Calculated with PBE in SIESTA 5.4.2, the band gap and effective hole mass of 11 crystals that contain selenium are listed here. Mean atomic masses come from the formulas, not from the calculations.

```
crystal       structure  mean atomic mass (u)  band gap (eV)  hole mass (mₑ)
Sr2SeSO6             Pm                  38.2          3.471            2.72
Mg2Zn4SeS5         P3m1                  45.8          1.933            0.65
Li3PSe2S2         P-42m                  34.2          1.911            2.01
Mg2Zn2TeSeS2         P1                  56.3          1.601            0.45
Mg5TeSeS3           R3m                  42.4          1.236            0.47
Cs5AgSe3          P-62m                 112.1          0.981            2.03
ZnCd3Se2S2           Pm                  78.1          0.768            0.28
ZnCd3Se4           P3m1                  89.8          0.735            0.21
Pt2Sn2SeS7           Cm                  77.6          0.725            0.78
Zn5Te3Se2           R3m                  86.8          0.701            0.22
CaHgGeSe3           P-6                  91.7          0.461            0.70
```

Crystals with a larger band gap mostly have a lower mean atomic mass. Cs5AgSe3 and Pt2Sn2SeS7 go against this tendency. The band gap of Cs5AgSe3 is 0.981 eV and that of Pt2Sn2SeS7 is 0.725 eV, but the mean atomic mass of Cs5AgSe3, 112.1 u, is higher than that of Pt2Sn2SeS7, 77.6 u.

The largest band gap is that of Sr2SeSO6, at 3.471 eV, and the smallest is that of CaHgGeSe3, at 0.461 eV. Averaged over the 7 crystals that contain sulfur, the band gap is 1.664 eV, against 0.720 eV for the rest. Band gaps calculated with PBE are usually smaller than measured ones.